For 13 crystals that contain indium, the minimum direct gap and mean nearest-neighbour distance were calculated with r2SCAN using VASP 6.6.1, and the results are collected in the following table.

```
crystal,structure,minimum direct gap (eV),mean nearest-neighbour distance (Å)
GaInBAs3,Imm2,0.292,2.343
AlInAsP,Pm,1.483,2.459
AlIn7As8,P-42m,0.371,2.588
InAlN2,Pmn2_1,1.490,1.945
TiInAu,half-Heusler,0.953,2.726
AlGaIn2N4,Cmmm,1.143,2.086
InCuGeSe4,I-4,1.048,2.423
Sc2AlIn3N6,P2/m,1.668,2.211
YInS2,R3m,2.248,2.832
In2CdS4,spinel,1.874,2.570
Sc7InN8,Cmmm,0.640,2.241
Al3In2BN6,Cm,2.022,1.822
Al2InP3,Imm2,1.957,2.392
```

Here the minimum direct gap varies without any evident dependence on the mean nearest-neighbour distance.